The longitudinal speed of sound, bulk modulus and shear modulus below were calculated for 9 crystals that contain titanium with EAM, using LAMMPS.

```
crystal	longitudinal speed of sound (km/s)	bulk modulus (GPa)	shear modulus (GPa)
Ti2AlCu (P4/mmm)	4.973	84	26
Ti2AlCu (P3m1)	5.194	88	30
TiAu4Pt4 (Cm)	3.522	189	30
TiAg3 (Imm2)	4.163	110	33
Ti4CoNiCu2 (P2_1/m)	5.118	115	36
Ti2NiCu (P4/nmm)	5.110	114	37
TiTaMo2 (Pmmm)	5.470	202	85
Ti4W5 (P-3m1)	5.370	222	101
TiW4 (R-3m)	5.050	239	127
```

The highest shear modulus belongs to TiW4 (127 GPa), the lowest to Ti2AlCu (P4/mmm) (26 GPa). As bulk modulus rises, shear modulus mostly rises too.

Compare TiAu4Pt4 with Ti2NiCu. With 189 GPa, TiAu4Pt4 has the higher bulk modulus (against 114 GPa), yet its shear modulus of 30 GPa is lower than the 37 GPa of Ti2NiCu. The 4 entries that contain copper average 32 GPa in shear modulus, against 75 GPa for all other entries.